The table below lists the mean nearest-neighbour distance, density and lattice parameter c of 9 crystals of space group Cc that contain selenium, calculated with r2SCAN in the unnamed plane-wave code. Unlike the other columns, the mean atomic mass is taken from the formula rather than from the calculations.

```
crystal     mean nearest-neighbour distance (Å)  density (g/cm³)  mean atomic mass (u)  c (Å)
BeCd2Se3                                 2.3782              5.4                    78  6.978
MgZn3Se4                                 2.4648              4.7                    67  7.771
MgCd2Se3                                 2.6003              4.8                    81  7.438
ZnCd3HgSe5                               2.5563              6.0                   100  7.393
GaCuSeS                                  2.3177              5.0                    61  6.614
Cu2SiSe3                                 2.3219              5.2                    65  6.681
Cu2GeSe3                                 2.3848              5.6                    73  6.828
Ca2MgSe3                                 2.6671              3.0                    57  7.660
In2Se3                                   2.5880              5.2                    93  7.751
```

The smallest lattice parameter c is obtained for GaCuSeS (6.614 Å) and the largest lattice parameter c for MgZn3Se4 (7.771 Å). Where a crystal has a larger lattice parameter c than another, its mean nearest-neighbour distance is in most cases larger as well.

Exceptions exist, such as MgZn3Se4 compared with MgCd2Se3. The lattice parameter c of MgZn3Se4 (7.771 Å) is larger than that of MgCd2Se3 (7.438 Å), but its mean nearest-neighbour distance (2.4648 Å) is smaller than 2.6003 Å. A mean lattice parameter c of 6.708 Å is obtained for the 3 crystals that contain copper, compared with 7.498 Å for the others.